## Density of states near the Fermi level and change in volume per atom of point defects in crystals that contain tantalum

Using VASP and PBEsol, the density of states near the Fermi level and change in volume per atom were calculated for 6 point defects in crystals that contain tantalum, as listed in the table below.

<table>
<tr><th>crystal</th><th>crystal structure</th><th>defect</th><th>DOS within 0.4 eV of the Fermi level (states/eV per atom)</th><th>change in volume (%)</th></tr>
<tr><td>TiTa3C4</td><td>C2/m</td><td>12.5% S</td><td>0.286</td><td>5.5</td></tr>
<tr><td>TaSiC2</td><td>R3m</td><td>P-doped, cell of 28 atoms</td><td>0.320</td><td>3.2</td></tr>
<tr><td>TiTaNbC3</td><td>P3m1</td><td>16.7% P</td><td>0.375</td><td>7.6</td></tr>
<tr><td>TaNbN</td><td>P31m</td><td>16.7% Sb</td><td>0.396</td><td>2.7</td></tr>
<tr><td>TaAl3</td><td>Cmmm</td><td>W-doped, cell of 36 atoms</td><td>0.489</td><td>-0.7</td></tr>
<tr><td>TiTaAl2Ru2</td><td>Pmm2</td><td>12.5% Co</td><td>0.564</td><td>-0.9</td></tr>
</table>

Crystals with a larger change in volume per atom mostly have a lower density of states near the Fermi level. TiTaNbC3 with 16.7% P and TiTa3C4 with 12.5% S go against this: TiTaNbC3 with 16.7% P has a change in volume per atom of 7.6 % and TiTa3C4 with 12.5% S one of 5.5 %, but the density of states near the Fermi level is 0.375 states/eV per atom for TiTaNbC3 with 16.7% P and 0.286 states/eV per atom for TiTa3C4 with 12.5% S, so that of TiTaNbC3 with 16.7% P is higher. Averaged over the 3 crystals that contain carbon, the change in volume per atom is 5.4 %. For the rest it is 0.4 %.